The table lists 6 single layers. For each, it gives the work function, electron affinity and mean nearest-neighbour distance. All values were calculated with PBE in SIESTA.

```
crystal     work function (eV)  electron affinity (eV)  mean nearest-neighbour distance (Å)
VTe2                       4.8                     4.7                                 2.75
Ta2NiSe5                   5.1                     5.0                                 2.50
NbCoS4                     5.2                     5.2                                 2.35
VS2                        5.6                     5.9                                 2.38
Cr3CoS4Br4                 5.7                     5.7                                 2.38
VCrCl6                     5.9                     5.9                                 2.37
```

The work function tends to follow the electron affinity. Crystals whose electron affinity is larger mostly have a work function that is larger. An exception is VS2 compared with Cr3CoS4Br4. Its electron affinity is larger: 5.9 eV versus 5.7 eV. Its work function is smaller: 5.6 eV versus 5.7 eV.